Shear modulus, volume per atom, formation energy and bulk modulus for a set of crystals that contain germanium

Listed below are the shear modulus, volume per atom, formation energy and bulk modulus of 7 crystals that contain germanium. None of the values is taken from experiment: each was calculated with PET-OMAD-S, with UPET used for the runs.

```
crystal,shear modulus (GPa),volume per atom (Å³),formation energy (eV/atom),bulk modulus (GPa)
SiGe4Sn (P3m1),32.2,24.089,0.053,61.31
Si3Ge11 (Cm),42.2,22.080,0.007,69.30
Ge9Sn4C3 (P3m1),36.2,20.815,0.459,73.42
Mg14SiGeN12 (I222),78.6,11.572,-0.803,118.87
Hf2SiGe (Pmmm),40.3,17.741,-0.529,124.06
TiNbSiGe (Pmmm),52.4,15.536,-0.449,145.22
NaSiGeN3 (Cm),93.8,11.412,-0.749,164.45
```

If the crystals are compared pairwise, the one with the higher formation energy mostly has the lower shear modulus. Exceptions do occur. For Si3Ge11, a formation energy of 0.007 eV/atom is found together with a shear modulus of 42.2 GPa, and for Hf2SiGe, a formation energy of -0.529 eV/atom together with a shear modulus of 40.3 GPa. Thus Si3Ge11 has the higher formation energy, but its shear modulus is higher. The formation energy ranges from -0.803 eV/atom for Mg14SiGeN12 to 0.459 eV/atom for Ge9Sn4C3.